# Values of density and volume per atom in crystals of four elements

Using UPET and PET-OMat-S, we obtained the density and volume per atom of 9 crystals of four elements, listed in the table that follows. The mean atomic mass in the table is not a calculated quantity. It follows directly from the chemical formula.

```
crystal	structure	density (g/cm³)	volume per atom (Å³)	mean atomic mass (u)
CaTi4Cu3O12	Im-3	4.9	10.361	30.7
LiScZn2O4	P4/mmm	4.6	11.166	30.8
Sc3AlInN5	Cmcm	5.1	11.305	34.7
BaSc2ZrO6	P4/mmm	5.2	13.272	41.4
Zr2Fe4SnC	P4/mmm	8.3	13.378	67.1
AlInCoNi	I4/mmm	7.8	13.736	64.9
KCrCuN2	P-4m2	3.9	15.433	36.5
La2Al2GaAs	Imm2	5.5	23.934	79.4
GeSb2Te2Se2	R-3m	6.3	27.436	104.2
```

- The density ranges from 3.9 g/cm³ for KCrCuN2 to 8.3 g/cm³ for Zr2Fe4SnC.
- Crystals with a higher mean atomic mass mostly show a higher density too, although not every pair need follow this.
- One departure concerns KCrCuN2 and CaTi4Cu3O12. With 36.5 u, KCrCuN2 has a higher mean atomic mass than CaTi4Cu3O12 with 30.7 u, but its density is lower: 3.9 g/cm³ compared with 4.9 g/cm³.
- Since density is the mean atomic mass divided by the volume per atom, the more spacious packing of KCrCuN2 (15.433 Å³, against 10.361 Å³ for CaTi4Cu3O12) explains why it is less dense despite its heavier atoms.
- Of the crystals listed, 3 contain oxygen. Their density averages 4.9 g/cm³, against 6.2 g/cm³ for the remaining ones.